This table gives calculated surface energy and minimum direct gap for 6 films with (110) faces. All values come from r2SCAN calculations that we run in the unnamed code.

| crystal | crystal structure | film | surface energy (J/m²) | minimum direct gap (eV) |
|---|---|---|---|---|
| BeSe(110) | zinc blende | 3.7 Å | 0.42 | 4.61 |
| GaAlAs2(110) | I-42d | 14.0 Å | 0.80 | 1.66 |
| InSb(110) | zinc blende | 11.6 Å | 0.45 | 0.89 |
| InAs(110) | zinc blende | 19.4 Å | 0.58 | 0.66 |
| HfO2(110) | Pca2_1 | 10.9 Å | 1.76 | 4.50 |
| BN(110) | zinc blende | 3.8 Å | 3.24 | 1.28 |

Of all the crystals here, BeSe(110) shows the largest minimum direct gap, at 4.61 eV, while InAs(110) shows the smallest minimum direct gap, at 0.66 eV. The surface energy does not follow the minimum direct gap in any clear way here.